Density, effective hole mass and minimum direct gap for a set of crystals that contain germanium

Here we collect calculated values of the density, effective hole mass and minimum direct gap for 11 crystals that contain germanium. Every value comes from rev-vdW-DF2 calculations run in CP2K 2026.2.

| crystal | density (g/cm³) | hole mass (mₑ) | minimum direct gap (eV) |
|---|---|---|---|
| HfGe5N8 (R-3m) | 7.06 | 0.309 | 0.7 |
| GeSnSe2 (Pmc2_1) | 5.47 | 0.378 | 0.9 |
| Ge3SnTeSe3 (Pm) | 5.34 | 0.366 | 0.6 |
| ScGe2SbTe5 (P3m1) | 5.81 | 0.130 | 0.4 |
| Ge2SeS (Pmc2_1) | 4.60 | 0.431 | 1.2 |
| ZrSiGe4N8 (C2/m) | 5.76 | 0.357 | 0.6 |
| Si3GeO8 (Cmmm) | 4.69 | 1.340 | 3.5 |
| GeSnS2 (Pmc2_1) | 4.50 | 0.518 | 1.3 |
| SiGe2 (Imma) | 4.23 | 0.081 | 0.4 |
| Si3Ge7 (R3m) | 4.30 | 0.055 | 0.3 |
| ScGe2SbS5 (P3m1) | 4.03 | 0.783 | 0.8 |

The effective hole mass and the minimum direct gap tend to rise together: a larger effective hole mass mostly goes with a larger minimum direct gap. The trend does not hold for ScGe2SbS5 and Ge2SeS. Although the effective hole mass of ScGe2SbS5 is larger (0.783 mₑ against 0.431 mₑ), its minimum direct gap of 0.8 eV is smaller than the 1.2 eV of Ge2SeS. Of the crystals listed, Si3GeO8 has the largest effective hole mass (1.340 mₑ) and Si3Ge7 the smallest (0.055 mₑ).